### A worked example: density and volume per atom in crystals of three elements

We calculated the density and volume per atom of 17 crystals of three elements with PET-OMat-S+D3(BJ), running the calculations in UPET 0.3.1. The table gathers the results. One column needs no calculation at all: the mean atomic mass comes straight from the formula.

| crystal | mean atomic mass (u) | density (g/cm³) | volume per atom (Å³) |
|---|---|---|---|
| WMoSe4 (P-3m1) | 99 | 8.289 | 19.888 |
| CdRh2O4 (spinel) | 55 | 7.375 | 12.294 |
| AgAuF4 (I4/mcm) | 63 | 6.985 | 15.089 |
| GaIn3N4 (P-43m) | 59 | 6.687 | 14.595 |
| GeSn5N8 (Pm) | 56 | 5.902 | 15.639 |
| In4Sb3As (P-43m) | 112 | 5.590 | 33.399 |
| LaScSe3 (Pnma) | 84 | 5.580 | 25.044 |
| Zr2Hf3S10 (C2/m) | 69 | 5.316 | 21.626 |
| Al3InAs4 (I-42m) | 62 | 4.278 | 24.037 |
| Si4GeC5 (I-4m2) | 25 | 3.850 | 10.569 |
| Mg3Se2S (P-6m2) | 44 | 3.771 | 19.295 |
| RbAlF4 (P4/mbm) | 31 | 3.703 | 14.084 |
| AlHO2 (Pa-3) | 15 | 3.655 | 6.814 |
| MgTi2O5 (Cmcm) | 25 | 3.624 | 11.458 |
| RbNiCl3 (P6_3/mmc) | 50 | 3.456 | 24.071 |
| Rb5PH2 (P4/mmm) | 58 | 2.568 | 37.200 |
| MgB2H8 (P4_2nm) | 5 | 0.988 | 8.246 |

Start by finding the ends of the range. Rb5PH2 has the largest volume per atom in the table, 37.200 Å³, and AlHO2 has the smallest volume per atom, 6.814 Å³. A crystal with a higher mean atomic mass will, more often than not, also have a larger volume per atom.

The trend breaks for WMoSe4 and Rb5PH2: WMoSe4 has a higher mean atomic mass (99 u, against 58 u for Rb5PH2), but the volume per atom of WMoSe4 is smaller, at 19.888 Å³ against 37.200 Å³. Judging by mean atomic mass alone, you might expect the trend to hold for AgAuF4 and RbNiCl3, since AgAuF4 has the higher mean atomic mass (63 u against 50 u). It does not hold here either: the volume per atom of AgAuF4, 15.089 Å³, is smaller than the 24.071 Å³ found for RbNiCl3. If we take only the crystals that contain oxygen, there are 3 of them, and their mean volume per atom is 10.189 Å³. The remaining ones come to 20.199 Å³. For GaIn3N4, the mean atomic mass is 59 u and the volume per atom is 14.595 Å³. For Rb5PH2, the mean atomic mass is 58 u, close to that of GaIn3N4, but the volume per atom is 37.200 Å³.